The following table contains calculated change in volume per atom and substitution energy for 12 bismuth-doped crystals that contain oxygen. All calculations used SevenNet-l3i5 and were run in SevenNet 0.13.0.

| crystal | crystal structure | defect | change in volume (%) | substitution energy (eV) |
|---|---|---|---|---|
| SrHfO3 | I4/mcm | Bi-doped, cell of 40 atoms | 2.229 | 8.65 |
| MgO | rock salt | Bi-doped, cell of 32 atoms | 8.222 | 8.29 |
| Mg2SiO4 | P-3m1 | Bi-doped, cell of 42 atoms | 3.576 | 7.29 |
| MgSiO3 | C2/c | Bi-doped, cell of 40 atoms | 5.907 | 7.18 |
| TiGeO4 | Pnc2 | Bi-doped, cell of 24 atoms | 7.113 | 6.89 |
| SrO | rock salt | Bi-doped, cell of 32 atoms | 0.448 | 4.23 |
| LaZnPO | P4/nmm | Bi-doped, −2.4% biaxial strain in the (001) plane, cell of 32 atoms | 3.197 | 3.38 |
| HfGeO4 | P6_3mc | Bi-doped, cell of 36 atoms | 4.185 | 3.34 |
| ZrHfGe2O8 | I-4 | Bi-doped, cell of 24 atoms | 5.899 | 3.16 |
| Mg2GeSnO6 | R3 | Bi-doped, cell of 40 atoms | 4.384 | 2.99 |
| MgZnSn2O6 | R3 | Bi-doped, cell of 40 atoms | 4.086 | 1.96 |
| Ta2Cd2O7 | Fd-3m | Bi-doped, cell of 44 atoms | 0.252 | -0.13 |

No clear relation between the change in volume per atom and the substitution energy is apparent in this table. Bi-doped MgO shows the largest change in volume per atom of all entries, 8.222 %. At the other end of the range lies Bi-doped Ta2Cd2O7, with 0.252 %.

In all cases the defects carry no charge, and the energies assume that atoms are exchanged with the pure elements.